For 7 films with (010) faces, the surface energy, minimum direct gap, mean nearest-neighbour distance and ionisation energy were calculated with LDA using Quantum ESPRESSO, and the results are collected in the table below.

| crystal | crystal structure | film | surface energy (J/m²) | minimum direct gap (eV) | mean nearest-neighbour distance (Å) | ionisation energy (eV) |
|---|---|---|---|---|---|---|
| Al2Ga3P5(010) | Cm | 5.7 Å | 1.096 | 0.63 | 2.319 | 5.7 |
| Pb2SeS(010) | C2/m | 4.2 Å | 0.350 | 1.60 | 2.715 | 5.0 |
| V2O5(010) | Pmmn | 5.8 Å | 0.890 | 1.64 | 1.691 | 6.6 |
| HfO2(010) | P2_1/c | 7.7 Å | 3.026 | 1.88 | 1.995 | 3.9 |
| Ta2O5(010) | Cmmm | 12.9 Å | 0.915 | 1.96 | 1.918 | 5.9 |
| HfTiO4(010) | Pc | 14.7 Å | 1.431 | 2.69 | 1.905 | 7.6 |
| TiO2(010) | Pnma | 5.5 Å | 0.446 | 3.58 | 1.796 | 8.1 |

There is a general tendency for the ionisation energy to rise with the minimum direct gap: a larger minimum direct gap mostly goes with a higher ionisation energy. The trend does not hold everywhere. Compare HfO2(010) and Al2Ga3P5(010), with a minimum direct gap of 1.88 eV and 0.63 eV respectively. Although HfO2(010) has the larger minimum direct gap, its ionisation energy of 3.9 eV is lower than the 5.7 eV found for Al2Ga3P5(010). The largest minimum direct gap here is that of TiO2(010), 3.58 eV, and the smallest is found for Al2Ga3P5(010), 0.63 eV.